Calculated mean nearest-neighbour distance, layer spacing and band gap of sheets that contain tin

For 11 sheets that contain tin, the table gives mean nearest-neighbour distance, layer spacing and band gap as calculated with PBE+D3(BJ) in CP2K 2026.2.

```
crystal                     form  mean nearest-neighbour distance (Å)  layer spacing (Å)  band gap (eV)
SnSeS                   2 layers                                 2.66             5.8351          0.780
Sn3Se2S4                2 layers                                 2.63             5.8137          0.878
SnS2                    3 layers                                 2.60             5.6968          1.277
GeSn3S8                 2 layers                                 2.53             5.6705          1.124
GeSn2Se6                2 layers                                 2.65             5.8805          0.242
SnPbI4                  3 layers                                 3.22             7.0840          2.122
SnSe2                   4 layers                                 2.75             5.9517          0.455
SnO2      turned 180°, O over Sn                                 2.14             4.2127          1.662
CuSnO2                  3 layers                                 2.04             4.1764          0.000
GeSnS4                  2 layers                                 2.47             5.7103          0.878
Sn2SeS3                 2 layers                                 2.63             5.7387          1.010
```

With 2.122 eV, SnPbI4 has the largest band gap in the table, while CuSnO2 has the smallest, 0.000 eV. The layer spacing does not follow the band gap in any clear way across these crystals.